Computed longitudinal speed of sound, elastic constant C44, elastic constant C13 and Young's modulus for a set of crystals that contain zirconium

This table collects the calculated longitudinal speed of sound, elastic constant C44, elastic constant C13 and Young's modulus of 12 crystals that contain zirconium. UPET 0.3.1 serves for all calculations, which use PET-OMat-S.

```
crystal,longitudinal speed of sound (km/s),C44 (GPa),C13 (GPa),Young's modulus (GPa)
ZrVC2 (P4/mmm),8.57,152.0,107.0,399.52
ZrCrN2 (P-3m1),7.60,120.4,149.5,306.48
ZrHf2Ti2N5 (R3m),6.91,166.7,173.0,363.92
ZrO2 (P4_2/nmc),6.46,18.5,55.6,156.90
Zr2HfTaNb2N6 (P3m1),6.44,167.1,223.1,279.04
ZrPdRuSi2 (I-4m2),6.18,72.8,105.8,216.58
Zr2Nb4C3 (P-3m1),6.06,38.9,102.9,169.89
ZrTaAlC (P-3m1),5.79,106.7,87.0,237.74
ZrFe2PbO6 (R3),5.48,43.4,74.4,140.56
ZrTaInC (P-6m2),5.02,83.4,87.9,204.73
ZrHf (WC type),4.06,41.7,60.2,123.81
ZrCuPb2 (P4/nmm),2.97,3.0,59.0,37.63
```

A higher elastic constant C44 mostly goes with a higher Young's modulus in this set. Zr2HfTaNb2N6 and ZrVC2 illustrate a departure: the elastic constant C44 is 167.1 GPa for Zr2HfTaNb2N6 and 152.0 GPa for ZrVC2, but the Young's modulus of Zr2HfTaNb2N6 (279.04 GPa) is lower than that of ZrVC2 (399.52 GPa). The trend also fails for ZrFe2PbO6 relative to Zr2Nb4C3. For ZrFe2PbO6 we obtain an elastic constant C44 of 43.4 GPa and a Young's modulus of 140.56 GPa, and for Zr2Nb4C3 the values are 38.9 GPa and 169.89 GPa. Thus ZrFe2PbO6 has the higher elastic constant C44 but the lower Young's modulus. The highest Young's modulus belongs to ZrVC2 (399.52 GPa) and the lowest Young's modulus to ZrCuPb2 (37.63 GPa). We split the table into the 3 crystals that contain nitrogen and the others. Their mean Young's modulus is 316.48 GPa and 187.48 GPa, respectively.